The table below lists the elastic constant C33 and elastic constant C44 of 16 crystals of space group P4/m, calculated with PET-OMat-S in UPET. The column for mean atomic mass is derived from the chemical formulae rather than from the calculations.

| crystal | mean atomic mass (u) | C33 (GPa) | C44 (GPa) |
|---|---|---|---|
| Li2TaPO6 | 32.18 | 422.74 | 102.78 |
| Li2VSbO6 | 28.26 | 400.16 | 76.58 |
| MgTa11Si8 | 111.97 | 297.90 | 123.28 |
| Al5PtRh4 | 74.16 | 225.90 | 101.67 |
| Ga3Mo2 | 80.21 | 210.29 | 75.84 |
| Ga3W2 | 115.37 | 190.01 | 76.08 |
| MgZr11Si8 | 62.62 | 186.68 | 99.54 |
| Fe5Co4Pd | 62.14 | 186.27 | 105.34 |
| Zn4GaNi5 | 62.47 | 175.70 | 95.98 |
| Ta2In3 | 141.27 | 165.73 | 50.26 |
| GaCd4Ni5 | 81.28 | 152.41 | 60.62 |
| GaNi5Hg4 | 116.55 | 147.58 | 47.84 |
| HfTi5Ga4 | 69.67 | 130.12 | 93.44 |
| Li2NbVSe6 | 63.16 | 120.54 | 0.42 |
| Mg4GaNi5 | 46.04 | 113.26 | 74.96 |
| Li4GaNi5 | 39.09 | 93.96 | 70.76 |

In the majority of cases, the crystals of higher elastic constant C44 are also those of higher elastic constant C33. An exception is Fe5Co4Pd. Its elastic constant C44 (105.34 GPa) is higher than that of Li2VSbO6 (76.58 GPa), yet its elastic constant C33, 186.27 GPa, is lower than the 400.16 GPa of Li2VSbO6. A comparison of Li2TaPO6 and Al5PtRh4 shows that a nearly equal elastic constant C44 (102.78 GPa, 101.67 GPa) can go with a clearly different elastic constant C33 (422.74 GPa, 225.90 GPa). Among the crystals in the table, Li2TaPO6 has the highest elastic constant C33, at 422.74 GPa, and Li4GaNi5 has the lowest elastic constant C33, at 93.96 GPa. Of the crystals in the table, 3 contain tantalum. Their elastic constant C33 averages 295.46 GPa, against 179.45 GPa for the others.